# Calculated lattice parameter a, band gap and density of crystals of space group I4_1md

This table gives the lattice parameter a, band gap and density of 6 crystals of space group I4_1md. The figures were calculated, using rev-vdW-DF2 within VASP. The column of mean atomic masses needs no calculation, since it comes straight from the formula.

| crystal | a (Å) | mean atomic mass (u) | band gap (eV) | density (g/cm³) |
|---|---|---|---|---|
| Bi2TeS2 | 6.9529 | 122 | 0.9 | 6.4 |
| Ga2TeS2 | 7.1077 | 66 | 1.9 | 4.3 |
| InIrO4 | 6.6029 | 62 | 0.0 | 8.6 |
| GaIrO4 | 6.3772 | 54 | 0.0 | 8.6 |
| HfTiO4 | 6.6892 | 48 | 2.3 | 7.0 |
| AlIrO4 | 6.2925 | 47 | 0.0 | 7.9 |

As a general trend, a crystal with a larger band gap tends to have a lower density. The trend does not hold for HfTiO4 and Bi2TeS2. Although the band gap of HfTiO4 is larger (2.3 eV against 0.9 eV), its density of 7.0 g/cm³ is higher than the 6.4 g/cm³ of Bi2TeS2. The mean band gap is 0.0 eV among the 3 crystals that contain iridium and 1.7 eV among those that do not.